Results for crystals that contain oxygen: band gaps

Listed here are band gaps for 13 crystals that contain oxygen. The values were obtained from calculations with r2SCAN in VASP. Before these calculations, the structures were relaxed with PBE. Unlike the other columns, the mean atomic mass follows from the formula alone.

```
crystal      structure  band gap (eV)  mean atomic mass (u)
Zr2TiSi3O12         P2           4.65                 28.14
Ga3PO7             R3m           3.76                 32.01
Sr2TiNbO6       P4/mmm           0.00                 41.20
La2GaFeO6          R-3           1.44                 49.94
AlRuBi2O6         I4/m           0.00                 64.20
Re2MoO9         P4/mmm           0.00                 51.03
Sc4Ti3O12          R-3           2.98                 27.13
TiCu2PbO4        I-4m2           0.00                 55.77
InAgMo2O8          I-4           1.12                 45.22
ZrTiO4          P2_1/c           2.49                 33.85
CdCO3             R-3c           3.18                 34.48
TiTaO4            Cmmm           0.00                 48.80
Sr3Ti2PbO9      P4/mmm           0.86                 47.32
```

In general, the mean atomic mass is lower where the band gap is larger. Not all crystals follow this pattern. For La2GaFeO6, the band gap is 1.44 eV and thus larger than the 0.00 eV of Sr2TiNbO6, while the mean atomic mass of La2GaFeO6 (49.94 u) is higher than that of Sr2TiNbO6 (41.20 u). A second departure is seen between Ga3PO7 and Sc4Ti3O12. The band gap is larger for Ga3PO7 (3.76 eV) than for Sc4Ti3O12 (2.98 eV), whereas the mean atomic mass is higher for Ga3PO7 (32.01 u) than for Sc4Ti3O12 (27.13 u).